### Computed maximum gap near the Fermi level and defect formation energy across point defects in crystals that contain nitrogen

Below are 19 point defects in crystals that contain nitrogen with their maximum gap near the Fermi level and defect formation energy, each calculated in CP2K 2026.2 using PBE.

| crystal | crystal structure | defect | max. gap near the Fermi level (eV) | defect formation energy (eV) |
|---|---|---|---|---|
| Y3GaN4 | P3m1 | N vacancy (site 3 of 4), cell of 31 atoms | 0.420 | 1.4 |
| YAl2N3 | P-3m1 | Y-on-Al antisite, cell of 24 atoms | 0.564 | 0.3 |
| Sc2AlN3 | P-3m1 | Al-on-Sc antisite, cell of 24 atoms | 0.643 | 2.0 |
| Ge3N4 | I-43d | Ge vacancy, cell of 27 atoms | 0.680 | 7.0 |
| ScAlIn4N6 | Cm | Al-on-In antisite (site 3 of 4), cell of 36 atoms | 0.839 | -2.7 |
| Sc2InN3 | I4/mmm | In-on-Sc antisite, cell of 30 atoms | 0.855 | 4.6 |
| Ti2N2O | Cmc2_1 | N vacancy, cell of 29 atoms | 0.942 | 3.9 |
| SiGe5N8 | R-3m | O interstitial, cell of 29 atoms | 1.212 | 2.5 |
| Al4PN3 | Pm | N-on-P antisite, +1.5% biaxial strain in the (001) plane, cell of 32 atoms | 1.328 | -2.5 |
| ZnSiN2 | R3m | Li interstitial, cell of 29 atoms | 1.347 | 0.5 |
| ScAl2InN4 | P2/m | N vacancy (next to 3 Al, 1 In and 2 Sc), cell of 31 atoms | 1.422 | 3.2 |
| Si3GeSn2N8 | C2 | Ge-on-Si antisite (site 1 of 2), cell of 28 atoms | 1.702 | 2.6 |
| ScGaN2 | R-3m | O interstitial, cell of 29 atoms | 1.751 | 0.8 |
| InAlN2 | R3m | N vacancy (next to 1 Al), cell of 27 atoms | 1.888 | 1.6 |
| Al2GaInN4 | Cm | N vacancy (site 8 of 8), cell of 31 atoms | 2.002 | 2.9 |
| Ge2N2O | Cmc2_1 | O vacancy, cell of 29 atoms | 2.355 | 3.0 |
| ScAlGa2N4 | P-42m | Al-on-Sc antisite, cell of 32 atoms | 2.391 | 0.2 |
| GaAlN2 | P3m1 | Al-on-Ga antisite (site 1 of 3), cell of 48 atoms | 2.721 | -2.0 |
| Si2GeN4 | P2_1/m | Ge-on-Si antisite (site 1 of 2), cell of 28 atoms | 3.444 | 2.8 |

Of all entries, the N vacancy in Y3GaN4 shows the smallest maximum gap near the Fermi level, 0.420 eV, and the Ge-on-Si antisite in Si2GeN4 the largest maximum gap near the Fermi level, 3.444 eV. The table shows no consistent connection between maximum gap near the Fermi level and defect formation energy. With almost equal maximum gaps near the Fermi level (0.839 eV and 0.855 eV), the Al-on-In antisite in ScAlIn4N6 and the In-on-Sc antisite in Sc2InN3 still differ clearly in defect formation energy: -2.7 eV against 4.6 eV.

The defect energies use the pure elements as the source and sink of atoms. The defects themselves are neutral.